### A table of Poisson's ratio and longitudinal speed of sound for crystals that contain titanium

The table below lists the Poisson's ratio and longitudinal speed of sound of 12 crystals that contain titanium, all calculated with MACE-MPA-0 in MACE 0.3.16.

```
crystal       structure  Poisson's ratio  longitudinal speed of sound (km/s)
Ti3TaNbRu5           Pm           0.3845                                 5.3
Mg7Ti             Fm-3m           0.3144                                 5.7
HfTi2NiSi4           Pm           0.3466                                 5.9
TiVFe2           P4/mmm           0.2818                                 6.2
Ti5V3Cr16         P-43m           0.3581                                 6.4
Ti3V5Cr16         P-43m           0.3388                                 6.5
SrTi2PbO6          Cmcm           0.2881                                 6.7
HfTi2NbO8          C2/m           0.3069                                 7.1
Y4HfTi2SnO14       C2/m           0.2789                                 7.4
TiAlGa2O6            R3           0.3108                                 7.5
HfTi2CN2           P3m1           0.2377                                 7.8
TiNb2MoN4         P-3m1           0.3002                                 8.6
```

The table spans Poisson's ratio values from 0.2377 for HfTi2CN2 up to 0.3845 for Ti3TaNbRu5. There is a general tendency for the longitudinal speed of sound to be lower in crystals whose Poisson's ratio is higher. Exceptions exist. Take TiAlGa2O6: its Poisson's ratio, 0.3108, is higher than that of TiVFe2, 0.2818. Yet its longitudinal speed of sound, 7.5 km/s, is higher than that of TiVFe2, 6.2 km/s. Mg7Ti and TiAlGa2O6 have nearly the same Poisson's ratio (0.3144 and 0.3108), but their longitudinal speed of sound differs clearly: 5.7 km/s against 7.5 km/s.